### Crystals of space group Pm-3m: minimum optical phonon frequency and maximum zone-centre phonon frequency without LO shift

Calculations with PET-OMat-S in UPET gave the minimum optical phonon frequency and maximum zone-centre phonon frequency without LO shift of 9 crystals of space group Pm-3m. The table shows the results.

| crystal | min. optical phonon at Γ (cm⁻¹) | max. phonon at Γ, no LO shift (cm⁻¹) |
|---|---|---|
| ZnNi3N | 141 | 590.26 |
| Mg3CdS4 | 73 | 281.64 |
| Ca3BiAs | -35 | 293.64 |
| Li3TaTe4 | -43 | 298.20 |
| Mn15Co | -58 | 275.10 |
| Ca3SbAs | -61 | 303.13 |
| GaFe3P | -77 | 558.29 |
| Ba3AsN | -131 | 115.83 |
| Ru4N | -175 | 357.76 |

The lowest minimum optical phonon frequency belongs to Ru4N (-175 cm⁻¹). The highest belongs to ZnNi3N (141 cm⁻¹). In this set, the maximum zone-centre phonon frequency without LO shift does not follow the minimum optical phonon frequency in any clear way.

The table lists imaginary frequencies as negative numbers. Any such mode means the structure is not stable as given.